This table covers 15 crystals of four elements. Its columns hold the Poisson's ratio, shear modulus and elastic constant C13, which we obtain from MACE-MPA-0+D3(BJ) calculations in MACE 0.3.16.

| crystal | structure | Poisson's ratio | shear modulus (GPa) | C13 (GPa) |
|---|---|---|---|---|
| WMoTe2S2 | P-6m2 | 0.2149 | 30.70 | 7.8 |
| CsLiNb2O6 | R3 | 0.3127 | 21.01 | 16.3 |
| NbAg3Te3Se | R3m | 0.3006 | 12.07 | 18.8 |
| AlGa2In2Sb5 | R3m | 0.3141 | 21.27 | 29.6 |
| LuBiS2O | P4/nmm | 0.3436 | 23.13 | 35.6 |
| BeCdSeS | P3m1 | 0.3331 | 24.95 | 41.0 |
| Al3In2As3P2 | R3m | 0.3276 | 30.06 | 45.3 |
| Mg2AlAgSe4 | I-42m | 0.3655 | 15.82 | 46.8 |
| Sc2GaInO6 | R-3 | 0.2931 | 66.71 | 73.8 |
| Be2SiGeP4 | I-4 | 0.2695 | 54.17 | 77.8 |
| ScGaCu2O4 | P-3m1 | 0.3547 | 42.07 | 93.1 |
| Cs2TaNbO6 | P4/mmm | 0.2352 | 109.39 | 93.6 |
| AlGaCu2O4 | R-3m | 0.3223 | 65.41 | 94.9 |
| AlGaIn2O6 | P-6m2 | 0.3049 | 78.78 | 120.7 |
| LuTaSi2O8 | I-4 | 0.2982 | 107.39 | 145.9 |

The elastic constant C13 ranges from 7.8 GPa for WMoTe2S2 to 145.9 GPa for LuTaSi2O8. On the whole, the crystals with the higher elastic constant C13 also have the higher shear modulus. The tendency fails for Mg2AlAgSe4 against WMoTe2S2: the elastic constant C13 of Mg2AlAgSe4 is higher (46.8 GPa versus 7.8 GPa), and still its shear modulus is lower (15.82 GPa versus 30.70 GPa). If we take the 8 crystals that contain oxygen, their elastic constant C13 averages 84.2 GPa. The rest average 38.2 GPa.